**Elastic constant C13, estimated Vickers hardness and longitudinal speed of sound: results for crystals of three elements**

Below are 6 crystals of three elements with their elastic constant C13, estimated Vickers hardness and longitudinal speed of sound. We computed them with SevenNet-0+D3(BJ), using SevenNet 0.13.0.

| crystal | structure | C13 (GPa) | estimated Vickers hardness (GPa) | longitudinal speed of sound (km/s) |
|---|---|---|---|---|
| In6BSb7 | R3 | 32.92 | 1.52 | 3.1 |
| Al3SbAs2 | P3m1 | 40.83 | 3.37 | 4.8 |
| AlIn4P5 | R3m | 45.18 | 4.15 | 4.9 |
| Al3As2P | I-4m2 | 67.59 | 4.98 | 6.2 |
| Si6GeC7 | R3m | 103.63 | 18.23 | 10.1 |
| Si6SnC7 | R3m | 110.06 | 15.88 | 9.2 |

No crystal changes place when the table is sorted by estimated Vickers hardness instead of longitudinal speed of sound. Of all crystals here, Si6GeC7 has the highest longitudinal speed of sound (10.1 km/s) and In6BSb7 the lowest longitudinal speed of sound (3.1 km/s).